The following table collects surface energy and mean nearest-neighbour distance for 6 films with (101) faces that contain arsenic. These are calculated values, obtained with CHGNet 0.3.0 using the chgnet package.

| crystal | crystal structure | film | surface energy (J/m²) | mean nearest-neighbour distance (Å) |
|---|---|---|---|---|
| BaFe2As2(101) | I4/mmm | 7.6 Å | 0.434 | 2.5328 |
| KFe2As2(101) | I4/mmm | 7.2 Å | 0.563 | 2.5452 |
| BaCo2As2(101) | I4/mmm | 11.1 Å | 0.593 | 2.4953 |
| SrCo2As2(101) | I4/mmm | 11.3 Å | 0.701 | 2.4695 |
| CaFe2As2(101) | I4/mmm | 7.5 Å | 0.714 | 2.4503 |
| CaCo2As2(101) | I4/mmm | 3.7 Å | 0.922 | 2.4395 |

Of all the crystals listed, CaCo2As2(101) has the highest surface energy, at 0.922 J/m². The lowest surface energy belongs to BaFe2As2(101), at 0.434 J/m². If we compare the mean nearest-neighbour distance with the surface energy, we see a general tendency for a larger mean nearest-neighbour distance to come with a lower surface energy. KFe2As2(101) and BaFe2As2(101) are one example that goes against this tendency. KFe2As2(101) has the larger mean nearest-neighbour distance (2.5452 Å against 2.5328 Å), but its surface energy is higher: 0.563 J/m² against 0.434 J/m². If we take the 3 crystals that contain iron, their mean surface energy is 0.570 J/m². For the remaining crystals it is 0.739 J/m².